The table lists the density, volume per atom and density of states near the Fermi level of 7 crystals that contain aluminium, calculated with PBE in CP2K. Compared with measurement, PBE volumes are usually a little larger and PBE densities a little lower.

| crystal | structure | density (g/cm³) | volume per atom (Å³) | DOS within 0.2 eV of the Fermi level (states/eV per atom) |
|---|---|---|---|---|
| AlRh | P3m1 | 7.297 | 14.8 | 0.73 |
| TiAlPdAs | Pmn2_1 | 6.200 | 17.2 | 0.62 |
| Al2Ni2Cu | P3m1 | 5.790 | 13.5 | 0.57 |
| AlIn | WC type | 5.208 | 22.6 | 0.46 |
| Al3Cu | Cmmm | 3.968 | 15.1 | 0.35 |
| Al5CuRh2 | Pm | 5.839 | 14.4 | 0.27 |
| Al4SbP2N | Pmm2 | 3.280 | 19.3 | 0.11 |

A higher density of states near the Fermi level tended to go with a higher density. Against this, AlIn had a higher density of states near the Fermi level than Al5CuRh2 (0.46 states/eV per atom and 0.27 states/eV per atom), while its density was lower (5.208 g/cm³ and 5.839 g/cm³). The density of states near the Fermi level was highest for AlRh, with 0.73 states/eV per atom, and lowest for Al4SbP2N, with 0.11 states/eV per atom.